# Computed minimum direct gap, ionisation energy and surface energy of selected films with (010) faces

The minimum direct gap, ionisation energy and surface energy of 19 films with (010) faces are given in the table below. None of these values is measured: each was calculated with LDA in Quantum ESPRESSO.

```
crystal           crystal structure    film  minimum direct gap (eV)  ionisation energy (eV)  surface energy (J/m²)
TaSeN(010)                   P2_1/c   5.7 Å                      0.4                    6.23                    1.1
Li2TaNbN4(010)                 C2/m   7.6 Å                      0.5                    4.63                    2.4
ZnCd2Hg3Te6(010)                 Cm  13.5 Å                      0.8                    5.18                    0.3
AlIn2As2P(010)                   Cm   6.2 Å                      0.9                    5.36                    0.8
Pb2SeS(010)                    C2/m   8.4 Å                      1.1                    4.83                    0.4
Al2In2As3P(010)                  Cm  10.2 Å                      1.1                    5.34                    0.7
GaB2AsN2(010)                    Cm   7.5 Å                      1.3                    5.33                    0.6
Al2Ga2InAs5(010)               Imm2   4.0 Å                      1.4                    5.42                    0.7
TiSiO4(010)                    Cmmm   6.2 Å                      1.4                    8.04                    1.1
Ga3AlN4(010)                     Cm   4.7 Å                      1.5                    5.77                    2.3
HfSiO4(010)                    Cmmm  12.9 Å                      1.6                    7.53                    1.5
V2O5(010)                      Pmmn   5.8 Å                      1.6                    6.57                    0.9
BiSeI(010)                     Pnma   8.4 Å                      1.7                    6.05                    0.4
ScInN2(010)                    Pmmn   4.5 Å                      2.0                    4.38                    1.2
Zn3SeS2(010)                     Cc  11.4 Å                      2.1                    6.04                    0.6
CsPbBr3(010)                   Pnma   9.0 Å                      3.0                    6.06                    0.3
ZrHfO4(010)                    Pmmn   7.1 Å                      3.5                    6.02                    1.4
TiO2(010)                      Pnma   5.5 Å                      3.6                    8.15                    0.4
Na2SO4(010)                    Fddd   9.5 Å                      4.7                    6.93                    0.5
```

In this table there is no clear relationship between the minimum direct gap and the surface energy. Averaged over the 5 crystals that contain nitrogen, the surface energy is 1.5 J/m², compared with 0.7 J/m² for the rest.